### Overview of crystals of two elements with calculated density of states near the Fermi level and Fermi velocity

This table gives calculated values, not measured ones: the density of states near the Fermi level and Fermi velocity of 12 crystals of two elements, obtained with LDA in FLEUR. All calculations use structures relaxed beforehand with PBEsol. The mean atomic mass in the table follows from the formula and is not a calculated result.

\begin{tabular}{lrrrr}
\hline
crystal & structure & DOS within 0.2 eV of the Fermi level (states/eV per atom) & mean Fermi velocity (×10⁵ m/s) & mean atomic mass (u) \\
\hline
InAu & Imma & 0.283 & 10.2 & 156 \\
InSe & rock salt & 0.476 & 8.9 & 97 \\
WN & WC type & 0.497 & 7.2 & 99 \\
TaMo & P4/nmm & 0.597 & 7.2 & 138 \\
RuW & WC type & 0.795 & 5.2 & 142 \\
PbTe & WC type & 0.322 & 5.1 & 167 \\
GaRu & CsCl type & 0.875 & 4.9 & 85 \\
LaAg2 & P6/mmm & 0.879 & 4.1 & 118 \\
ScTa & P4/mmm & 1.198 & 3.5 & 113 \\
MnSi & NiAs type & 0.956 & 2.9 & 42 \\
YTe & WC type & 1.335 & 2.7 & 108 \\
Sc3In & Cu3Au type & 1.754 & 1.8 & 62 \\
\hline
\end{tabular}

The table shows a tendency for the Fermi velocity to decrease as the density of states near the Fermi level increases. Counter to this tendency, the Fermi velocity of TaMo (7.2 ×10⁵ m/s) is higher than that of PbTe (5.1 ×10⁵ m/s), even though the density of states near the Fermi level of TaMo is higher (0.597 states/eV per atom vs 0.322 states/eV per atom). InAu has the highest Fermi velocity in the table, at 10.2 ×10⁵ m/s, and Sc3In the lowest, at 1.8 ×10⁵ m/s.